### Density and mean nearest-neighbour distance for crystals of space group R3m that contain oxygen

Calculated values of density and mean nearest-neighbour distance follow for 9 crystals of space group R3m that contain oxygen. Method: MACE-MPA-0. Program: MACE. The mean atomic mass comes from the formula, not from the calculations.

| crystal | mean atomic mass (u) | density (g/cm³) | mean nearest-neighbour distance (Å) |
|---|---|---|---|
| GaFeAs2O6 | 37.1 | 4.5 | 1.86 |
| Mg2Cd3O5 | 46.6 | 5.1 | 2.10 |
| MgZn4O5 | 36.6 | 4.9 | 2.00 |
| CaHfO2 | 62.6 | 6.2 | 2.12 |
| RuBiO3 | 71.6 | 8.8 | 2.08 |
| Ga2CO | 41.9 | 5.5 | 1.97 |
| LaInTeO | 99.3 | 6.1 | 2.67 |
| MgSO | 24.1 | 2.8 | 1.83 |
| RbTaO3 | 62.9 | 7.6 | 2.12 |

On the whole, the mean atomic mass is higher where the density is higher. One exception: RbTaO3 has a higher density than LaInTeO, 7.6 g/cm³ against 6.1 g/cm³, but a lower mean atomic mass, 62.9 u against 99.3 u. Why is LaInTeO less dense than RbTaO3 when its atoms are heavier? They take up more room, at 27.05 Å³ per atom against 13.75 Å³. Density is mean atomic mass over volume per atom, and here the volume wins.